Mean nearest-neighbour distances, computed for crystals of space group Pnma that contain oxygen

For 16 crystals of space group Pnma that contain oxygen, this entry gives mean nearest-neighbour distances as obtained from PBEsol calculations in Quantum ESPRESSO. Being fixed by the formula, the mean atomic mass is listed for reference and was not calculated.

```json
[
  {"crystal": "LiFeNO4", "mean atomic mass (u)": 20, "mean nearest-neighbour distance (Å)": 1.55},
  {"crystal": "LiFePO4", "mean atomic mass (u)": 23, "mean nearest-neighbour distance (Å)": 1.70},
  {"crystal": "VAlO3", "mean atomic mass (u)": 25, "mean nearest-neighbour distance (Å)": 1.90},
  {"crystal": "ZnSO4", "mean atomic mass (u)": 27, "mean nearest-neighbour distance (Å)": 1.57},
  {"crystal": "LiFeAsO4", "mean atomic mass (u)": 29, "mean nearest-neighbour distance (Å)": 1.83},
  {"crystal": "MgGeO3", "mean atomic mass (u)": 29, "mean nearest-neighbour distance (Å)": 1.92},
  {"crystal": "NbPO5", "mean atomic mass (u)": 29, "mean nearest-neighbour distance (Å)": 1.64},
  {"crystal": "ScGaO3", "mean atomic mass (u)": 33, "mean nearest-neighbour distance (Å)": 1.98},
  {"crystal": "NaNbO3", "mean atomic mass (u)": 33, "mean nearest-neighbour distance (Å)": 2.06},
  {"crystal": "MnSeO3", "mean atomic mass (u)": 36, "mean nearest-neighbour distance (Å)": 1.82},
  {"crystal": "YCrO3", "mean atomic mass (u)": 38, "mean nearest-neighbour distance (Å)": 2.02},
  {"crystal": "LiTaO3", "mean atomic mass (u)": 47, "mean nearest-neighbour distance (Å)": 1.92},
  {"crystal": "SrRuO3", "mean atomic mass (u)": 47, "mean nearest-neighbour distance (Å)": 2.07},
  {"crystal": "NaTaO3", "mean atomic mass (u)": 50, "mean nearest-neighbour distance (Å)": 2.07},
  {"crystal": "LaGaO3", "mean atomic mass (u)": 51, "mean nearest-neighbour distance (Å)": 2.06},
  {"crystal": "WSbO5", "mean atomic mass (u)": 55, "mean nearest-neighbour distance (Å)": 1.91}
]
```

The mean atomic mass and the mean nearest-neighbour distance mostly rise together in this table. Against the trend, WSbO5 combines a higher mean atomic mass than NaNbO3 (55 u versus 33 u) with a smaller mean nearest-neighbour distance (1.91 Å versus 2.06 Å). With each step down the group, the mean nearest-neighbour distance increases: LiFeNO4 1.55 Å, LiFePO4 1.70 Å, LiFeAsO4 1.83 Å.